Sheets that contain bromine: layer spacing and minimum direct gap

For this exercise I calculated the layer spacing and minimum direct gap of 10 sheets that contain bromine with PBE+D3(BJ), running VASP 6.6.1, and collected the results in the table below.

```
crystal                        form  layer spacing (Å)  minimum direct gap (eV)
InSb2Se4Br                 2 layers             5.8537                    1.159
PtAsBr                     2 layers             6.0089                    1.284
GaAgBr4                    2 layers             6.0988                    1.255
CdGeBr6                    3 layers             6.1287                    1.383
HfTiAs2Br2                 2 layers             6.1846                    0.623
AuBr                       4 layers             6.2070                    1.576
AgSbBr4                    3 layers             6.2592                    1.391
CdIBr                      2 layers             6.5806                    2.197
Zr2BrN2Cl                  2 layers             9.4728                    1.807
ZrBrN       turned 180°, Br over Br            10.2204                    2.016
```

The layer spacing ranges from 5.8537 Å for InSb2Se4Br up to 10.2204 Å for ZrBrN. Crystals with a larger minimum direct gap mostly have a larger layer spacing as well. There are exceptions, such as PtAsBr and HfTiAs2Br2: PtAsBr has the larger minimum direct gap (1.284 eV against 0.623 eV), yet its layer spacing is smaller (6.0089 Å against 6.1846 Å).